Selected crystals of space group Fm-3m: calculated band gap, volume per atom and density

This table contains calculated band gap, volume per atom and density for 8 crystals of space group Fm-3m. Method: rSCAN. Code: VASP 6.6.1.

| crystal | band gap (eV) | volume per atom (Å³) | density (g/cm³) |
|---|---|---|---|
| Cs2SnCl6 | 3.2 | 31.58 | 3.5 |
| BaSrTi2O6 | 2.2 | 12.34 | 5.6 |
| Ge3Sn | 0.0 | 20.73 | 6.7 |
| Cs2SnBr6 | 1.8 | 36.61 | 4.4 |
| ScB12 | 0.0 | 7.75 | 2.9 |
| NbVAg2O6 | 0.6 | 11.60 | 6.5 |
| Mg2ZrSnO6 | 1.6 | 13.07 | 4.5 |
| Cs2SnI6 | 0.4 | 46.12 | 4.6 |

Down the group, the band gap decreases at each step: Cs2SnCl6 3.2 eV, Cs2SnBr6 1.8 eV, Cs2SnI6 0.4 eV. No trend linking volume per atom to band gap is evident in the data.